# Comparing density of states near the Fermi level, maximum zone-centre phonon frequency without LO shift, lattice parameter b and lattice parameter a among crystals of space group Pmmm

We begin with a table of 6 crystals of space group Pmmm. It shows the density of states near the Fermi level, maximum zone-centre phonon frequency without LO shift, lattice parameter b and lattice parameter a of each crystal, calculated in SIESTA 5.4.2 with optB88-vdW.

| crystal | DOS within 0.2 eV of the Fermi level (states/eV per atom) | max. phonon at Γ, no LO shift (cm⁻¹) | b (Å) | a (Å) |
|---|---|---|---|---|
| NiPtRu2 | 1.54 | 211 | 3.80 | 2.69 |
| TiZnNi2 | 0.81 | 298 | 2.99 | 2.97 |
| ZnNi2Re | 0.79 | 250 | 3.69 | 2.59 |
| FeCoNiPt | 0.74 | 244 | 3.66 | 3.64 |
| CoCuAgSn | 0.73 | 208 | 4.08 | 3.46 |
| ZnAgPt2 | 0.34 | 199 | 3.64 | 2.90 |

Among these crystals, the maximum zone-centre phonon frequency without LO shift is highest for TiZnNi2 and lowest for ZnAgPt2, with values of 298 cm⁻¹ and 199 cm⁻¹ respectively. The table suggests a connection between maximum zone-centre phonon frequency without LO shift and density of states near the Fermi level. Crystals with a higher maximum zone-centre phonon frequency without LO shift usually show a higher density of states near the Fermi level as well.

Not every crystal fits this picture. For ZnNi2Re the maximum zone-centre phonon frequency without LO shift is 250 cm⁻¹, which is higher than the 211 cm⁻¹ of NiPtRu2, but for NiPtRu2 the density of states near the Fermi level is 1.54 states/eV per atom, and that of ZnNi2Re, 0.79 states/eV per atom, is lower. It is useful to divide the table into two groups. For the 3 crystals that contain platinum, the mean maximum zone-centre phonon frequency without LO shift is 218 cm⁻¹. For the other crystals it is 252 cm⁻¹. The crystals NiPtRu2 and CoCuAgSn agree closely in maximum zone-centre phonon frequency without LO shift (211 cm⁻¹ against 208 cm⁻¹) but differ markedly in density of states near the Fermi level (1.54 states/eV per atom against 0.73 states/eV per atom).